### Calculated volume per atom and density of elemental crystals

The table below lists the volume per atom and density of 7 elemental crystals, all of which were calculated with PBE+rVV10 in VASP.

| crystal | structure | volume per atom (Å³) | density (g/cm³) |
|---|---|---|---|
| Sr | I4_1/amd | 54.0 | 2.7 |
| Te | R-3m | 32.3 | 6.6 |
| Pb | fcc | 31.0 | 11.1 |
| Ge | diamond | 23.5 | 5.1 |
| Mg | hcp | 22.8 | 1.8 |
| Ni | fcc | 10.8 | 9.0 |
| C | P6_3/mmc | 5.7 | 3.5 |

In the present set, the volume per atom varies without any clear dependence on the density. Throughout, density is taken as the mean atomic mass over the volume per atom. When mass is given in u and volume in Å³, a factor of 1.6605 converts this ratio to g/cm³. The volume per atom spans a range from 5.7 Å³ for C up to 54.0 Å³ for Sr.